# Results for crystals of three elements: Poisson's ratio and elastic constant C12

The table lists the Poisson's ratio and elastic constant C12 of 17 crystals of three elements, which I calculated with MACE-MPA-0 in MACE.

```
crystal          structure  Poisson's ratio  C12 (GPa)
AlNi2W             Heusler           0.4193     194.64
Co6WMo               P-6m2           0.2786     153.71
Pb6Te5Se             P-3m1           0.2752      21.98
GaFe3O6                 R3           0.3217     123.26
NiPdSi                P3m1           0.3700     161.32
TiCo4Ge              P-6m2           0.3863     170.60
Sc3InC               Pm-3m           0.1748      51.63
Nb2MnFe             P4/mmm           0.3485     158.71
AlBiO3    cubic perovskite           0.2751     143.09
Ba3PbO               Pm-3m           0.2548      21.27
CsCdCl3   cubic perovskite           0.2817      16.19
HfGeO4              I4_1md           0.2858      20.34
Cs2MoCl6             Fm-3m           0.2491       2.99
AlGaAu        half-Heusler           0.3599      74.77
In2SbAs              P-4m2           0.3216      22.95
LaNi4Au              P-6m2           0.3274      92.05
GaInN2                P3m1           0.2747      70.99
```

Broadly, the Poisson's ratio rises with the elastic constant C12 across the table, though not in every case. One exception is Sc3InC: its elastic constant C12 is higher than that of CsCdCl3 (51.63 GPa against 16.19 GPa), yet its Poisson's ratio is lower (0.1748 against 0.2817). Of all entries, AlNi2W shows the highest Poisson's ratio, at 0.4193, while the lowest Poisson's ratio belongs to Sc3InC, at 0.1748.